Calculated maximum gap near the Fermi level and substitution energy of point defects in crystals that contain sulfur

The table below gives the maximum gap near the Fermi level and substitution energy for 9 point defects in crystals that contain sulfur. All values were obtained from r2SCAN calculations carried out in GPAW 26.7.0.

```
crystal,crystal structure,defect,max. gap near the Fermi level (eV),substitution energy (eV)
Pb3Se2S,I4/mmm,"P-doped, cell of 30 atoms",0.5,1.950
CuInS2,I-42d,"Li-doped, cell of 32 atoms",0.5,-1.918
InAgS2,I-42d,"Hg-doped, cell of 32 atoms",0.6,0.924
CuAgS,Pnma,"Se-doped, cell of 24 atoms",0.6,0.226
MgCdS2,P3m1,"Te-doped, cell of 36 atoms",2.4,1.254
AgGaS2,I-42d,"Fe-doped, cell of 32 atoms",0.8,0.953
PtS,P4_2/mmc,"Cl-doped, cell of 32 atoms",0.5,1.685
ZnS,zinc blende,"Si-doped, cell of 32 atoms",1.4,3.597
NaYS2,R-3m,"Mg-doped, cell of 28 atoms",2.6,1.278
```

We find no evident connection between the substitution energy and the maximum gap near the Fermi level for this set of crystals.